Calculated ionisation energy, electron affinity and minimum direct gap are given for 9 sheets that contain sulfur. The calculations used LDA and were run in GPAW 26.7.0. Geometry relaxation had been carried out with r2SCAN+rVV10 and was not repeated here.

```
crystal           form  ionisation energy (eV)  electron affinity (eV)  minimum direct gap (eV)
Sn2SeS    single layer                    4.79                   3.605                     1.40
MgSnP2S6  single layer                    5.84                   3.995                     2.34
GeSnSeS       2 layers                    5.05                   4.187                     1.12
WS2           5 layers                    5.37                   4.314                     1.75
SnPS3         3 layers                    5.91                   4.453                     1.60
PdS2          2 layers                    5.44                   4.895                     1.19
CoSbS3    single layer                    5.37                   5.084                     0.29
Sc2Ge2S5      2 layers                    6.26                   5.353                     0.91
Hf2TiS6       2 layers                    6.35                   5.773                     1.00
```

A larger electron affinity mostly goes with a smaller minimum direct gap in this set. The tendency does not hold for WS2 compared with Sn2SeS. With a larger electron affinity (4.314 eV, against 3.605 eV for Sn2SeS), WS2 has a larger minimum direct gap, 1.75 eV against 1.40 eV.

The same inconsistency appears for SnPS3 relative to GeSnSeS. SnPS3 has the larger electron affinity (4.453 eV vs. 4.187 eV), whereas its minimum direct gap is larger (1.60 eV vs. 1.12 eV). The largest minimum direct gap in the table belongs to MgSnP2S6 (2.34 eV), the smallest to CoSbS3 (0.29 eV). Averaged over the 4 crystals that contain tin, the minimum direct gap is 1.61 eV, against 1.03 eV for the remaining crystals.